The table lists the outward shift of the neighbours and maximum shift of a host atom of 14 point defects in crystals that contain oxygen, calculated with PET-OMat-S in UPET.

```
crystal,crystal structure,defect,mean outward shift of neighbours (Å),max. shift of a host atom (Å)
SiO2,C222_1,"O vacancy (site 2 of 3), cell of 35 atoms",-0.461,0.902
BiVO4,I4_1/a,"V vacancy, cell of 23 atoms",0.572,0.764
AlAsO4,I-4,"O vacancy, cell of 29 atoms",-0.238,0.511
LiIO3,P6_3,"Li vacancy, cell of 29 atoms",0.147,0.506
MgZnGeO4,I2_12_12_1,"Ge-on-Zn antisite, cell of 28 atoms",0.151,0.323
Al2CoO4,spinel,"O vacancy, cell of 55 atoms",-0.054,0.268
BaSn2PbO6,Amm2,"Pb-on-Sn antisite, cell of 30 atoms",0.072,0.253
TiSiO4,Cmmm,"Ti vacancy, cell of 23 atoms",0.098,0.244
AlInCu2O4,P-3m1,"In-on-Al antisite, cell of 32 atoms",0.162,0.168
Ba3BAsO3,P6_3/mmc,"B-on-As antisite, cell of 32 atoms",-0.033,0.120
Mg2TiO4,Imma,"Mg-on-Ti antisite, cell of 28 atoms",0.094,0.115
Zr3GeO8,I-42m,"Ge-on-Zr antisite (8-fold site), cell of 24 atoms",-0.047,0.106
SiGeO4,P2_1/c,"Si-on-Ge antisite, cell of 36 atoms",-0.076,0.089
Mg7ZnO8,P2/m,"O vacancy (site 1 of 4), cell of 31 atoms",0.006,0.011
```

The outward shift of the neighbours does not rise or fall with the maximum shift of a host atom in any consistent manner here. Of the crystals in the table, the O vacancy in SiO2 has the largest maximum shift of a host atom (0.902 Å) and the O vacancy in Mg7ZnO8 has the smallest maximum shift of a host atom (0.011 Å).